Poisson's ratio, Young's modulus, longitudinal speed of sound and volume per atom of crystals of space group Amm2

Calculated values of Poisson's ratio, Young's modulus, longitudinal speed of sound and volume per atom are given for 14 crystals of space group Amm2. The calculations used PET-OMat-S in UPET 0.3.1.

| crystal | Poisson's ratio | Young's modulus (GPa) | longitudinal speed of sound (km/s) | volume per atom (Å³) |
|---|---|---|---|---|
| Al8SiCS2N4 | 0.2631 | 174.22 | 8.8 | 14.1 |
| Ta2V3CN4 | 0.2232 | 549.75 | 8.0 | 9.7 |
| Si7Ge | 0.2170 | 142.27 | 7.8 | 20.8 |
| Ti3WSi8 | 0.2526 | 207.13 | 6.8 | 14.3 |
| RhRu11 | 0.2521 | 435.19 | 6.6 | 13.8 |
| Al4SbAs2P | 0.2642 | 89.46 | 5.6 | 24.4 |
| Hf3WO8 | 0.2627 | 256.21 | 5.4 | 11.0 |
| TiTaNb2Co4 | 0.3735 | 143.67 | 5.2 | 14.0 |
| Fe4NiCu2Pt | 0.3227 | 174.42 | 5.0 | 12.3 |
| TaNb2WMo | 0.3759 | 156.84 | 4.8 | 17.3 |
| Pd2Pt3RuSi3 | 0.3496 | 175.00 | 4.8 | 14.7 |
| Fe2NiCu4Pt | 0.3452 | 147.05 | 4.7 | 12.4 |
| Fe5Co3NiPt | 0.3566 | 133.77 | 4.7 | 11.8 |
| In4SbAs2P | 0.2793 | 60.07 | 3.9 | 30.5 |

On the whole, the Poisson's ratio falls as the longitudinal speed of sound rises. TiTaNb2Co4 and In4SbAs2P run against this: TiTaNb2Co4 has the higher longitudinal speed of sound (5.2 km/s against 3.9 km/s), yet its Poisson's ratio is higher, 0.3735 against 0.2793. Al8SiCS2N4 and RhRu11 also run against the tendency. The longitudinal speed of sound of Al8SiCS2N4 is higher (8.8 km/s versus 6.6 km/s), but its Poisson's ratio is higher than that of RhRu11 (0.2631 versus 0.2521). The mean Poisson's ratio is 0.3435 over the 4 crystals that contain platinum and 0.2764 over the remainder. Values of Poisson's ratio range from 0.2170 for Si7Ge to 0.3759 for TaNb2WMo.